Table of effective hole mass, effective electron mass, mean nearest-neighbour distance and minimum direct gap for crystals that contain fluorine

The effective hole mass, effective electron mass, mean nearest-neighbour distance and minimum direct gap were calculated for 7 crystals that contain fluorine. The method is r2SCAN+D3(BJ). The program is GPAW 26.7.0.

\begin{tabular}{lrrrr}
\hline
crystal & hole mass (mₑ) & electron mass (mₑ) & mean nearest-neighbour distance (Å) & minimum direct gap (eV) \\
\hline
BrF3 (Cmc2\_1) & 1.890 & 1.438 & 1.8574 & 2.891 \\
SnF4 (I4/mmm) & 3.041 & 0.570 & 1.9413 & 4.541 \\
CaF2 (fluorite) & 1.958 & 0.560 & 2.3498 & 8.328 \\
SrF2 (fluorite) & 2.390 & 0.525 & 2.4946 & 7.781 \\
Cs2CdCl2F2 (P4/mmm) & 1.171 & 0.487 & 2.6296 & 4.535 \\
BaCuSF (P4/nmm) & 1.053 & 0.479 & 2.5131 & 1.877 \\
BaCuSeF (P4/nmm) & 0.810 & 0.417 & 2.5726 & 1.732 \\
\hline
\end{tabular}

The effective hole mass and the minimum direct gap tend to rise together. A larger effective hole mass mostly goes with a larger minimum direct gap. Compare SnF4 and CaF2. SnF4 has a larger effective hole mass, 3.041 mₑ against 1.958 mₑ. Yet its minimum direct gap is smaller, 4.541 eV against 8.328 eV. The minimum direct gap is largest for CaF2 (8.328 eV) and smallest for BaCuSeF (1.732 eV).